**On the surface energy, mean nearest-neighbour distance and minimum direct gap of films that contain gallium**

The following table gives the calculated surface energy, mean nearest-neighbour distance and minimum direct gap of 12 films that contain gallium. The calculations were carried out with r2SCAN in VASP 6.6.1.

| crystal | crystal structure | film | surface energy (J/m²) | mean nearest-neighbour distance (Å) | minimum direct gap (eV) |
|---|---|---|---|---|---|
| GaIn2Sb3(010) | Imm2 | 6.8 Å | 0.5 | 2.7479 | 0.63 |
| Al2GaInSb4(010) | Cm | 6.6 Å | 0.6 | 2.6804 | 0.54 |
| AlGaSbAs(11-20) | R3m | 6.3 Å | 0.7 | 2.4947 | 0.50 |
| Al3GaBiAs3(11-20) | R3m | 8.3 Å | 0.6 | 2.4748 | 1.39 |
| AlGa4As5(11-20) | R3m | 6.0 Å | 0.8 | 2.4387 | 0.80 |
| GaAlAs2(100) | Pmn2_1 | 8.0 Å | 0.8 | 2.4317 | 1.47 |
| AlGa2SbAs2(100) | I-4m2 | 4.1 Å | 0.6 | 2.4310 | 1.36 |
| Ga2GeS(110) | I-42d | 7.9 Å | 0.7 | 2.3926 | 1.40 |
| Ga3As2P(010) | Imm2 | 5.9 Å | 0.8 | 2.3918 | 1.08 |
| Ga2InP3(110) | Cmc2_1 | 11.6 Å | 0.7 | 2.3678 | 2.03 |
| GaInP2(11-20) | R3m | 4.0 Å | 0.6 | 2.3405 | 2.37 |
| AlGa2N3(100) | Cmc2_1 | 14.2 Å | 2.0 | 1.8857 | 2.77 |

At one end of the range lies AlGa2N3(100), with a minimum direct gap of 2.77 eV, and at the other end lies AlGaSbAs(11-20), with a minimum direct gap of 0.50 eV. The minimum direct gap and the mean nearest-neighbour distance are broadly related in the opposite sense, a larger minimum direct gap usually going with a smaller mean nearest-neighbour distance. An exception is provided by GaAlAs2(100) and Ga3As2P(010). The minimum direct gap is larger for GaAlAs2(100), at 1.47 eV compared with 1.08 eV, yet the mean nearest-neighbour distance of GaAlAs2(100) is larger, at 2.4317 Å compared with 2.3918 Å. The 4 crystals that contain antimony have a mean minimum direct gap of 0.76 eV, while the mean for the remaining crystals is 1.66 eV.